# Calculated mean nearest-neighbour distance, density and band gap of crystals that contain phosphorus

10 crystals that contain phosphorus listed. Their mean nearest-neighbour distance, density and band gap were calculated with r2SCAN, run in the unnamed plane-wave code.

```
crystal      structure  mean nearest-neighbour distance (Å)  density (g/cm³)  band gap (eV)
SrMgCu2P2        P-3m1                               2.5323             4.71           0.00
Al4SbAsP2          R3m                               2.4234             3.28           0.62
Y2TaP3O           Immm                               2.4051             5.61           0.00
Sr2Ti2P2OF2     I4/mmm                               2.3434             4.20           0.00
Pd3P              Pnma                               2.3229             9.93           0.00
Fe3P               I-4                               2.2785             7.24           0.00
AgGePS             R3m                               2.2679             4.72           0.14
In2PN           Pmn2_1                               2.2649             5.68           0.00
AlBP2             P3m1                               2.0897             2.59           0.74
Al6PN5            P31m                               1.9285             3.11           3.86
```

Crystals with a larger band gap mostly have a lower density. Not without exceptions. AgGePS is an exception with respect to Sr2Ti2P2OF2. Its band gap is larger (0.14 eV against 0.00 eV), but its density is higher (4.72 g/cm³ against 4.20 g/cm³). Split the table. The 3 crystals that contain aluminium have a mean density of 2.99 g/cm³. The remaining ones have 6.01 g/cm³. Pd3P has the highest density in the table, 9.93 g/cm³. AlBP2 has the lowest, 2.59 g/cm³.